## Calculated longitudinal speed of sound and volume per atom of crystals of space group P4/nmm

For 9 crystals of space group P4/nmm, the longitudinal speed of sound and volume per atom were calculated with PBEsol in the unnamed code. The values are collected in the following table.

| crystal | longitudinal speed of sound (km/s) | volume per atom (Å³) |
|---|---|---|
| In2SeS | 3.793 | 23.17 |
| NaMgSb | 3.809 | 27.01 |
| ThAsTe | 3.912 | 26.42 |
| ThTeO | 4.317 | 21.02 |
| NaMgAs | 4.593 | 22.75 |
| CoNiPt4 | 4.708 | 13.63 |
| NbMo | 5.982 | 16.32 |
| ZrHfN2 | 6.835 | 11.60 |
| ZrCoBC | 7.842 | 10.35 |

- For most pairs of crystals, the one with the larger volume per atom has the lower longitudinal speed of sound.
- The comparison of NaMgSb with In2SeS departs from the trend: the volume per atom is 27.01 Å³ for NaMgSb and 23.17 Å³ for In2SeS, but the longitudinal speed of sound is 3.809 km/s and 3.793 km/s, so NaMgSb has the higher value.
- The largest volume per atom in the table belongs to NaMgSb (27.01 Å³), the smallest to ZrCoBC (10.35 Å³).